Each row is one of 6 crystals of space group P6_3mc that contain carbon, and the columns give its lattice parameter a, band gap and maximum zone-centre phonon frequency without LO shift as calculated with r2SCAN using VASP.

| crystal | a (Å) | band gap (eV) | max. phonon at Γ, no LO shift (cm⁻¹) |
|---|---|---|---|
| AgCSN | 4.24 | 2.575 | 2247 |
| CuCSN | 3.78 | 2.166 | 2237 |
| AuCSN | 4.06 | 1.405 | 2231 |
| AlInCO | 3.29 | 0.714 | 817 |
| WC | 3.15 | 0.000 | 711 |
| AlTlCO | 3.38 | 0.000 | 755 |

Not every group series is steady: CuCSN 2.166 eV, AgCSN 2.575 eV, AuCSN 1.405 eV. Here the band gap neither rises nor falls all the way. Compare the maximum zone-centre phonon frequency without LO shift and band gap columns: a higher maximum zone-centre phonon frequency without LO shift tends to go with a larger band gap. AgCSN and AuCSN have nearly the same maximum zone-centre phonon frequency without LO shift (2247 cm⁻¹ and 2231 cm⁻¹), but their band gap differs clearly: 2.575 eV against 1.405 eV.